**Calculated ionisation energy, electron affinity and band gap of films with (010) faces**

This table gives the ionisation energy, electron affinity and band gap for 11 films with (010) faces. The values come from calculations with PBEsol, done in SIESTA. The structures used here come from an earlier relaxation with r2SCAN.

```
crystal           crystal structure    film  ionisation energy (eV)  electron affinity (eV)  band gap (eV)
HfO2(010)                    Pca2_1   5.0 Å                   7.121                    3.56          3.563
SiO2(010)                        Cc  13.1 Å                   6.376                    4.79          1.582
Nb2O5(010)                     Pmmn  12.8 Å                   5.739                    4.51          1.229
BaNiF4(010)                  Cmc2_1   7.2 Å                   5.667                    5.09          0.576
Lu2Se3(010)                    Immm   8.3 Å                   5.291                    3.86          1.427
AlGa2As3(010)                  Imm2   6.0 Å                   5.239                    4.94          0.300
AlGaIn4N6(010)                   Cm  15.3 Å                   5.072                    4.36          0.711
Zn2CdHg2Te5(010)               Imm2   8.9 Å                   5.052                    3.83          1.222
ZnHg2Te3(010)                  Imm2  20.0 Å                   4.933                    4.34          0.589
ScAlN2(010)                      Cm  15.2 Å                   4.273                    1.60          2.675
LaLuY2O6(010)                    Cm   5.5 Å                   3.744                    0.96          2.782
```

At the top of the range in band gap stands HfO2(010), with 3.563 eV. At the bottom stands AlGa2As3(010), with 0.300 eV. Crystals with a larger electron affinity mostly have a smaller band gap. There are exceptions. SiO2(010) does not fit the pattern when set beside Zn2CdHg2Te5(010). Its electron affinity is larger (4.79 eV against 3.83 eV). Its band gap is larger (1.582 eV against 1.222 eV). Nb2O5(010) and ZnHg2Te3(010) also depart from the trend. With 4.51 eV, Nb2O5(010) has a larger electron affinity than ZnHg2Te3(010), which has 4.34 eV. The band gap of Nb2O5(010) (1.229 eV) is still larger than the band gap of ZnHg2Te3(010) (0.589 eV). If only the 4 crystals that contain oxygen are counted, the mean band gap is 2.289 eV. The other crystals give a mean of 1.071 eV.